Mean nearest-neighbour distance and work function of single layers

This section looks at 10 single layers. For each of them, the mean nearest-neighbour distance and work function were calculated with PBE, using Quantum ESPRESSO 7.5.

| crystal | mean nearest-neighbour distance (Å) | work function (eV) |
|---|---|---|
| GeSeS | 2.4945 | 5.8 |
| HfTe2 | 2.9011 | 4.7 |
| TaW3S8 | 2.4274 | 5.7 |
| YCl | 2.7808 | 4.7 |
| ReTe2 | 2.7162 | 3.8 |
| Nb2PdSe6 | 2.5482 | 5.2 |
| NbWS4 | 2.4321 | 5.9 |
| VSnSe4 | 2.5613 | 5.5 |
| NiSBr | 2.3040 | 5.4 |
| CoSBr | 2.2930 | 5.7 |

Among these crystals, the work function is largest for NbWS4 (5.9 eV) and smallest for ReTe2 (3.8 eV). On the whole, the mean nearest-neighbour distance tends to be smaller where the work function is larger. GeSeS and NiSBr go against this tendency. GeSeS has the larger work function of the two (5.8 eV against 5.4 eV), but its mean nearest-neighbour distance (2.4945 Å) is larger than that of NiSBr (2.3040 Å). A further exception is NbWS4. Its work function is larger than that of CoSBr (5.9 eV compared with 5.7 eV), yet its mean nearest-neighbour distance (2.4321 Å) is larger than that of CoSBr (2.2930 Å). If the table is split, the 5 crystals that contain sulfur give a mean work function of 5.7 eV, and the remaining crystals give 4.8 eV.